I ran PET-MAD-S 1.6 calculations in UPET for 8 crystals with the cubic perovskite structure, and the table gives the volume per atom and density that came out of them. The column for mean atomic mass needs no calculation. It follows from the formula of each crystal.

```
crystal  volume per atom (Å³)  density (g/cm³)  mean atomic mass (u)
KCaF3                    17.1             2.64                 27.23
BaNaF3                   14.8             4.86                 43.46
CsCaF3                   18.4             4.15                 46.00
BaTiO3                   12.7             6.08                 46.64
CsCaCl3                  31.6             2.94                 55.87
LaInO3                   14.0             7.16                 60.35
InWO3                    12.5             9.19                 69.33
CsCaBr3                  37.2             3.69                 82.54
```

As a tendency, the volume per atom falls as the density rises in this table. The tendency does not hold for CsCaBr3 and KCaF3. The density of CsCaBr3 is 3.69 g/cm³ and that of KCaF3 is 2.64 g/cm³, but the volume per atom of CsCaBr3, 37.2 Å³, is larger than the 17.1 Å³ of KCaF3. I find CsCaBr3 denser than KCaF3 even though its volume per atom is larger. Its atoms weigh 82.54 u on average, against 27.23 u in KCaF3, and this outweighs the extra volume. The largest volume per atom in the table belongs to CsCaBr3, at 37.2 Å³, and the smallest to InWO3, at 12.5 Å³.